The shear modulus and longitudinal speed of sound tabulated here were calculated for 10 crystals of two elements. The calculations used PET-OMAD-S and were run in UPET. Unlike the other columns, the mean atomic mass is taken from the formula rather than from the calculations.

```
crystal	shear modulus (GPa)	longitudinal speed of sound (km/s)	mean atomic mass (u)
Mg2Si (antifluorite)	41	7.3	25.6
ScS (NiAs type)	55	6.8	38.5
Al2Pd (antifluorite)	45	5.9	53.5
ZrS2 (Pca2_1)	40	5.7	51.8
AlW (Cmmm)	85	5.2	105.4
OsRe7 (P-6m2)	140	4.9	186.7
ZrOs2 (P6_3/mmc)	76	4.8	157.2
LiPt (WC type)	64	4.1	101.0
LuPt3 (Cu3Au type)	85	4.0	190.1
K2S3 (Pnma)	8	3.6	34.9
```

The shear modulus and the mean atomic mass broadly rise together: entries whose shear modulus is higher mostly have a mean atomic mass that is higher too. One departure from the trend involves Mg2Si and ZrS2. The shear modulus is 41 GPa for Mg2Si and 40 GPa for ZrS2, whereas the mean atomic mass is 25.6 u and 51.8 u respectively, so the mean atomic mass of Mg2Si is lower despite its higher shear modulus. Splitting the table, the 3 entries that contain sulfur average 34 GPa in shear modulus, compared with 77 GPa for the others. The highest shear modulus in the table belongs to OsRe7 (140 GPa). The lowest shear modulus belongs to K2S3 (8 GPa).